Table of crystals that contain nitrogen with Young's modulus and degree of spin polarisation near the Fermi level

Here are 8 crystals that contain nitrogen with their Young's modulus and degree of spin polarisation near the Fermi level. These values come from PBEsol calculations run in VASP 6.6.1.

| crystal | structure | Young's modulus (GPa) | degree of spin polarisation (%) |
|---|---|---|---|
| Zr2VN3 | I4/mmm | 357.24 | 34.81 |
| Mn3GaN | Pm-3m | 379.12 | 27.94 |
| Fe3RhN | Pm-3m | 258.76 | 15.62 |
| LaVBN | P4/nmm | 177.01 | 31.22 |
| Hf3VN4 | P4/mmm | 407.12 | 25.07 |
| HfVCN | P4/mmm | 463.17 | 6.16 |
| Co4N | Pm-3m | 290.81 | 79.11 |
| GaCo3N | Pm-3m | 280.92 | 21.24 |

In this table I can't see any clear relation between Young's modulus and degree of spin polarisation near the Fermi level. Of all the entries, HfVCN has the lowest degree of spin polarisation near the Fermi level (6.16 %), while Co4N has the highest (79.11 %).